All values below are calculated results, not measurements: longitudinal speed of sound and linear thermal expansion coefficient at 300 K of 17 crystals that contain barium, obtained with PBEsol using VASP.

| crystal | structure | longitudinal speed of sound (km/s) | linear thermal expansion at 300 K (×10⁻⁶/K) |
|---|---|---|---|
| BaTiO3 | R3m | 5.676 | 6.74 |
| Ba2TiNbO6 | Fm-3m | 7.053 | 8.18 |
| Ba2CuBrO2 | R-3m | 3.664 | 11.55 |
| Ba3Al3Si2GeH3 | R3 | 5.032 | 11.80 |
| Ba2AlGaSi2H2 | Cm | 4.956 | 12.01 |
| BaGaSiH | P3m1 | 4.709 | 12.29 |
| BaCd2Sb2 | P-3m1 | 3.129 | 13.19 |
| Ba5Se4S | Immm | 3.811 | 13.42 |
| BaSr3S4 | Pm-3m | 4.892 | 13.44 |
| BaMg2BiAs | C2/m | 3.859 | 13.82 |
| Ba4Se3S | Pm-3m | 3.846 | 14.09 |
| BaAgAs | P6_3/mmc | 3.805 | 14.82 |
| Ba2Si | Pnma | 3.053 | 15.59 |
| Ba3PbO | Pm-3m | 3.363 | 15.85 |
| BaPd2P2 | I4/mmm | 4.885 | 19.10 |
| BaSr | CsCl type | 2.349 | 22.70 |
| BaICl | P4/nmm | 3.099 | 26.54 |

Of all entries, BaICl has the largest linear thermal expansion coefficient at 300 K, at 26.54 ×10⁻⁶/K. BaTiO3 has the smallest, at 6.74 ×10⁻⁶/K. There is an inverse tendency between longitudinal speed of sound and linear thermal expansion coefficient at 300 K. Where the longitudinal speed of sound is higher, the linear thermal expansion coefficient at 300 K is mostly smaller. Compare BaPd2P2 with BaCd2Sb2: longitudinal speed of sound 4.885 km/s against 3.129 km/s, so BaPd2P2 has the higher longitudinal speed of sound. Its linear thermal expansion coefficient at 300 K, 19.10 ×10⁻⁶/K, is still larger than the 13.19 ×10⁻⁶/K of BaCd2Sb2.